Calculated band gaps of crystals that contain oxygen

The following table contains calculated values of the band gaps for 10 crystals that contain oxygen. The calculations were carried out in GPAW with revPBE. All calculations were performed on structures previously relaxed with PBE. Unlike the other columns, the mean atomic mass was not calculated but derived from the formula.

```json
[
  {"crystal": "TiMnCd2O6 (P4/mmm)", "band gap (eV)": 0.00, "mean atomic mass (u)": 42.4},
  {"crystal": "TiV2WO8 (P2/m)", "band gap (eV)": 0.00, "mean atomic mass (u)": 38.5},
  {"crystal": "BiFeO3 (R3c)", "band gap (eV)": 0.00, "mean atomic mass (u)": 62.6},
  {"crystal": "AlFeBi2O6 (P4/mmm)", "band gap (eV)": 0.00, "mean atomic mass (u)": 59.7},
  {"crystal": "ZrHf2MoO8 (P2)", "band gap (eV)": 0.00, "mean atomic mass (u)": 56.0},
  {"crystal": "CaTiO3 (cubic perovskite)", "band gap (eV)": 1.93, "mean atomic mass (u)": 27.2},
  {"crystal": "TiO2 (Pbcn)", "band gap (eV)": 2.64, "mean atomic mass (u)": 26.6},
  {"crystal": "ZrO2 (P2_1/c)", "band gap (eV)": 3.49, "mean atomic mass (u)": 41.1},
  {"crystal": "Al2O3 (C2/m)", "band gap (eV)": 4.52, "mean atomic mass (u)": 20.4},
  {"crystal": "LaYAl2O6 (R32)", "band gap (eV)": 4.58, "mean atomic mass (u)": 37.8}
]
```

Crystals with a higher mean atomic mass mostly have a smaller band gap. ZrO2 and CaTiO3 run against this tendency. Although ZrO2 has the higher mean atomic mass (41.1 u, compared with 27.2 u for CaTiO3), its band gap of 3.49 eV is larger than the 1.93 eV of CaTiO3.